Crystals of space group Amm2 that contain oxygen and their calculated volume per atom, density, formation energy and effective hole mass

This table reports calculated volume per atom, density, formation energy and effective hole mass for 12 crystals of space group Amm2 that contain oxygen. The calculations were made with PBE in CP2K.

| crystal | volume per atom (Å³) | density (g/cm³) | formation energy (eV/atom) | hole mass (mₑ) |
|---|---|---|---|---|
| TaSbO5 | 14.368 | 6.318 | -1.8607 | 2.201 |
| KScSn2O6 | 14.072 | 4.926 | -1.7716 | 1.706 |
| Sr2ZrHfO6 | 14.388 | 6.243 | -3.3286 | 1.587 |
| Ba2SrTi3O9 | 13.238 | 5.434 | -3.1175 | 1.324 |
| Sr3HfTiSnO9 | 13.526 | 6.154 | -2.8732 | 1.318 |
| SrCaTi2O6 | 12.199 | 4.348 | -3.1321 | 1.258 |
| Ba3Ti2SnO9 | 13.925 | 6.125 | -2.7415 | 1.253 |
| ZrSn2Pb3O9 | 14.858 | 8.153 | -1.6706 | 1.130 |
| TiGeO3 | 12.689 | 4.410 | -2.1809 | 0.771 |
| ZrHfSn2Pb4O12 | 14.582 | 8.700 | -1.8537 | 0.693 |
| CaTi2PbSeO5 | 16.039 | 5.197 | -2.4022 | 0.585 |
| ZrHf2Pb3O9 | 14.668 | 9.161 | -2.5755 | 0.560 |

ZrHf2Pb3O9 has the highest density in the table, at 9.161 g/cm³, while SrCaTi2O6 has the lowest, at 4.348 g/cm³. Crystals with a higher density mostly have a larger volume per atom as well. Compared with CaTi2PbSeO5, TaSbO5 has a higher density, 6.318 g/cm³ against 5.197 g/cm³. Its volume per atom, however, is smaller: 14.368 Å³ for TaSbO5 and 16.039 Å³ for CaTi2PbSeO5. The density of a crystal equals its mean atomic mass divided by its volume per atom. With the mass in u and the volume in Å³, multiplying by 1.6605 gives the density in g/cm³.